Crystals of space group R3m: maximum atomic spin moment and Fermi velocity

Below are maximum atomic spin moment and Fermi velocity for 12 crystals of space group R3m. The values come from PBEsol calculations run in GPAW.

```
crystal,max. spin moment of an atom (μB),mean Fermi velocity (×10⁵ m/s)
NbCrSiC,0.34,2.625
CdFeSO,3.20,1.911
CrCdSe2,3.35,2.942
CdCoSe2,1.58,2.670
KTiPBr,0.67,0.967
ZnFeTe2,2.82,1.346
VCrSiC,0.24,2.299
CrAgTe2,2.84,2.862
MnFeSO,3.57,2.729
CdCoTe2,1.37,3.152
Fe2NF,2.86,1.778
CdCoS2,1.45,3.088
```

In this table, maximum atomic spin moment and Fermi velocity show no clear relation. ZnFeTe2 and CrAgTe2 have nearly the same maximum atomic spin moment, 2.82 μB and 2.84 μB. Their Fermi velocity differs clearly: 1.346 ×10⁵ m/s against 2.862 ×10⁵ m/s.